**Table of mean nearest-neighbour distance and band gap for films with (11-20) faces that contain sulfur**

The mean nearest-neighbour distance and band gap given here for 8 films with (11-20) faces that contain sulfur are calculated values (PBEsol, VASP).

| crystal | crystal structure | film | mean nearest-neighbour distance (Å) | band gap (eV) |
|---|---|---|---|---|
| CeTiS2(11-20) | R-3m | 5.6 Å | 2.474 | 0.000 |
| SnPbSeS(11-20) | P3m1 | 8.2 Å | 2.716 | 0.608 |
| HgPbTeS(11-20) | R3m | 7.2 Å | 2.643 | 1.124 |
| CaMgS2(11-20) | R-3m | 5.7 Å | 2.580 | 1.476 |
| Cd2HgSeS2(11-20) | P3m1 | 4.2 Å | 2.477 | 1.702 |
| Zn3Cd2Se2S3(11-20) | R3m | 6.0 Å | 2.339 | 2.097 |
| MgZnCd2S4(11-20) | P3m1 | 8.0 Å | 2.379 | 2.233 |
| CsLuS2(11-20) | P6_3/mmc | 7.9 Å | 2.749 | 2.508 |

The mean nearest-neighbour distance ranges from 2.339 Å for Zn3Cd2Se2S3(11-20) to 2.749 Å for CsLuS2(11-20). The band gap and the mean nearest-neighbour distance show no systematic relation here.